# Results for crystals of four elements: shear modulus, Debye temperature, bulk modulus and density

For each of 11 crystals of four elements, the shear modulus, Debye temperature, bulk modulus and density were calculated with EAM using LAMMPS and are given in the table below.

| crystal | structure | shear modulus (GPa) | elastic Debye temperature (K) | bulk modulus (GPa) | density (g/cm³) |
|---|---|---|---|---|---|
| Al7Co2Ni2Cu4 | P3m1 | 23 | 292 | 99.8 | 4.968 |
| NiCu7Ag2Pt2 | Pmmm | 33 | 239 | 107.4 | 11.864 |
| Ti4CoNiCu2 | P2_1/m | 36 | 329 | 115.5 | 6.231 |
| Fe9NiPdPt | Amm2 | 38 | 285 | 136.7 | 9.902 |
| Fe3NiPdPt | Amm2 | 49 | 295 | 157.9 | 11.783 |
| Fe3CoNi5Pt3 | Pmmm | 54 | 302 | 176.5 | 12.943 |
| FeCoNi4Pt3 | Cm | 55 | 288 | 198.9 | 14.463 |
| Fe2CoNi4Pd | Pmma | 56 | 367 | 151.4 | 9.074 |
| CoNiPdPt | Pmmm | 59 | 300 | 209.5 | 13.526 |
| FeCo2Ni4Pd | P-4m2 | 62 | 382 | 161.2 | 9.204 |
| Fe2Co5NiPt8 | I-42m | 63 | 281 | 220.6 | 16.383 |

The shear modulus and the bulk modulus tend to rise together. Where the shear modulus is higher, the bulk modulus is mostly higher. Compare Fe2CoNi4Pd and Fe3CoNi5Pt3. The shear modulus is 56 GPa for Fe2CoNi4Pd and 54 GPa for Fe3CoNi5Pt3, and the bulk modulus is 151.4 GPa for Fe2CoNi4Pd and 176.5 GPa for Fe3CoNi5Pt3. The crystal with the higher shear modulus thus has the lower bulk modulus, against the tendency. Another deviation occurs between FeCo2Ni4Pd and FeCoNi4Pt3. The shear modulus is higher for FeCo2Ni4Pd (62 GPa) than for FeCoNi4Pt3 (55 GPa), whereas the bulk modulus is lower for FeCo2Ni4Pd (161.2 GPa) than for FeCoNi4Pt3 (198.9 GPa). The extremes of bulk modulus are 220.6 GPa for Fe2Co5NiPt8 and 99.8 GPa for Al7Co2Ni2Cu4. FeCo2Ni4Pd and Fe2Co5NiPt8 have nearly the same shear modulus (62 GPa and 63 GPa) but clearly different bulk moduli (161.2 GPa and 220.6 GPa). Some of these crystals exist only on paper, and calculations of this kind do not show which ones can be made.